# Crystals that contain nitrogen: cohesive energy and entropy at 298 K

We report here the cohesive energy and entropy at 298 K of 7 crystals that contain nitrogen. Each value comes from an r2SCAN calculation run in VASP 6.6.1.

| crystal | cohesive energy (eV/atom) | entropy at 298 K (J/(K·mol of atoms)) |
|---|---|---|
| AlN (R3m) | 5.809 | 9 |
| GaN (zinc blende) | 4.424 | 16 |
| AlN (wurtzite) | 5.824 | 10 |
| GaN (rock salt) | 3.967 | 19 |
| AlN (rock salt) | 5.655 | 10 |
| GaN (wurtzite) | 4.432 | 16 |
| Al6AsN5 (P31m) | 5.316 | 13 |

Among these crystals, AlN (wurtzite) has the highest cohesive energy (5.824 eV/atom), while GaN (rock salt) has the lowest (3.967 eV/atom). When the crystals are compared pairwise, the one with the higher cohesive energy mostly has the lower entropy at 298 K. Against this trend, AlN (wurtzite) has a higher cohesive energy than AlN (R3m) (5.824 eV/atom versus 5.809 eV/atom), and still the entropy at 298 K of AlN (wurtzite) is higher: 10 J/(K·mol of atoms) against 9 J/(K·mol of atoms). Crystals that contain aluminium, of which there are 4, show a mean cohesive energy of 5.651 eV/atom, while the other crystals average 4.274 eV/atom.